# Crystals of space group F-43m that contain gold: Fermi velocity and mean nearest-neighbour distance

Values of Fermi velocity and mean nearest-neighbour distance for 10 crystals of space group F-43m that contain gold. They were calculated in GPAW with PBEsol. The column for mean atomic mass is not computed. It is taken from the chemical formula.

\begin{tabular}{lrrr}
\hline
crystal & mean Fermi velocity (×10⁵ m/s) & mean nearest-neighbour distance (Å) & mean atomic mass (u) \\
\hline
GaAgAu2 & 9.123 & 2.80 & 143 \\
CdAu2Sn & 11.429 & 2.96 & 156 \\
AgAu2Pt & 9.059 & 2.78 & 174 \\
LiAlAgAu & 12.126 & 2.73 & 85 \\
InCuAgAu & 13.355 & 2.78 & 121 \\
LiZnAuSn & 10.635 & 2.82 & 97 \\
LiAlCuAu & 11.762 & 2.62 & 74 \\
InNiAgAu & 8.419 & 2.75 & 120 \\
NiAu2Sn & 6.515 & 2.78 & 143 \\
ZnNiCuAu & 7.394 & 2.58 & 96 \\
\hline
\end{tabular}

For mean nearest-neighbour distance, the top value is 2.96 Å, for CdAu2Sn. The bottom value is 2.58 Å, for ZnNiCuAu. The mean atomic mass follows the mean nearest-neighbour distance in most cases. A larger mean nearest-neighbour distance tends to mean a higher mean atomic mass. An example that breaks the trend is LiZnAuSn, whose mean nearest-neighbour distance of 2.82 Å is larger than the 2.78 Å of AgAu2Pt, but whose mean atomic mass of 97 u is lower than the 174 u of AgAu2Pt.